### A computational survey of ionisation energy and minimum direct gap in films with (010) faces

The table gives the ionisation energy and minimum direct gap of 6 films with (010) faces, all of which I computed at the optB86b-vdW level using VASP. For the crystal structures, I relied on a prior relaxation performed with PBEsol.

```
crystal,crystal structure,film,ionisation energy (eV),minimum direct gap (eV)
CsHClF(010),Ima2,10.3 Å,6.7,4.826
BaCSNCl(010),P2_1/m,9.1 Å,5.8,4.060
Mg2SeS(010),Pmmn,16.0 Å,5.1,2.324
Mg2SnS3(010),Immm,11.0 Å,4.6,1.986
MgZnO2(010),Pmc2_1,11.2 Å,5.3,1.741
Ge2TeS(010),Cm,11.9 Å,4.9,0.827
```

CsHClF(010) shows the highest ionisation energy in the table, 6.7 eV, while Mg2SnS3(010) shows the lowest, 4.6 eV. Crystals with a higher ionisation energy tend to have a larger minimum direct gap as well. An exception: MgZnO2(010) has a higher ionisation energy than Mg2SeS(010) (5.3 eV against 5.1 eV), yet its minimum direct gap of 1.741 eV is smaller than the 2.324 eV of Mg2SeS(010).